## Table of surface energy and band gap for films that contain indium

For this report I calculated the surface energy and band gap of 7 films that contain indium with PBEsol, using Quantum ESPRESSO, and the results are collected in the table.

```
crystal,crystal structure,film,surface energy (J/m²),band gap (eV)
InS(001),Pnnm,3.9 Å,0.19,1.4
GaInAsP(11-20),R3m,8.1 Å,0.55,1.2
AlIn4Sb5(100),Imm2,4.6 Å,0.41,1.1
InAlN2(11-20),P3m1,9.9 Å,1.48,1.0
Sc2AlIn2N5(010),Imm2,6.8 Å,1.01,1.0
Al2In2AsN3(010),Cm,5.3 Å,1.07,0.5
Sc3In2N5(100),C2/m,9.3 Å,2.91,0.1
```

Crystals with a higher surface energy mostly have a smaller band gap, though this is a tendency and not a strict rule. An example that breaks the pattern is GaInAsP(11-20) compared with AlIn4Sb5(100). Its surface energy (0.55 J/m²) is higher than that of AlIn4Sb5(100) (0.41 J/m²), and still its band gap (1.2 eV) is larger than the 1.1 eV of AlIn4Sb5(100). I found the highest surface energy for Sc3In2N5(100), at 2.91 J/m², while the lowest belongs to InS(001), at 0.19 J/m².